For each of 9 point defects in crystals that contain nickel, the outward shift of the neighbours, maximum shift of a host atom and defect formation energy were calculated with MACE-MPA-0 in MACE 0.3.16 and entered in the table below.

| crystal | crystal structure | defect | mean outward shift of neighbours (Å) | max. shift of a host atom (Å) | defect formation energy (eV) |
|---|---|---|---|---|---|
| LiAlNi4Se8 | F-43m | Ni vacancy, cell of 27 atoms | 0.014 | 0.18 | 1.640 |
| TiNiGe | Pnma | Ti-on-Ge antisite, cell of 24 atoms | 0.035 | 0.14 | 2.445 |
| TiNiSi4 | R-3m | Ti vacancy, cell of 23 atoms | -0.065 | 0.13 | 2.513 |
| Ti3CoNi4Si4 | Pm | Ni vacancy (site 2 of 4), cell of 23 atoms | -0.026 | 0.12 | 2.152 |
| AlNi | R-3m | Al vacancy, +1.6% biaxial strain in the (0001) plane, cell of 31 atoms | -0.037 | 0.08 | 1.827 |
| Al3NiPtRh | P4mm | Rh vacancy, cell of 23 atoms | -0.064 | 0.07 | 2.056 |
| Al4Ni2AgRu | P4/mmm | Ni vacancy (site 1 of 2), cell of 31 atoms | -0.011 | 0.06 | 1.232 |
| FeCoNi | P3m1 | Fe vacancy, cell of 26 atoms | -0.026 | 0.05 | 1.549 |
| Co2NiS4 | spinel | Co-on-Ni antisite, cell of 28 atoms | -0.042 | 0.04 | 0.124 |

The defect formation energy and the maximum shift of a host atom broadly go together: crystals whose defect formation energy is higher mostly have a larger maximum shift of a host atom. The tendency fails for the Ni vacancy in Ti3CoNi4Si4 relative to the Ni vacancy in LiAlNi4Se8: the defect formation energy is higher for the Ni vacancy in Ti3CoNi4Si4 (2.152 eV, as against 1.640 eV), whereas the maximum shift of a host atom is smaller (0.12 Å, as against 0.18 Å). The defects are treated as neutral, and the pure elements serve as the reference for the atoms exchanged.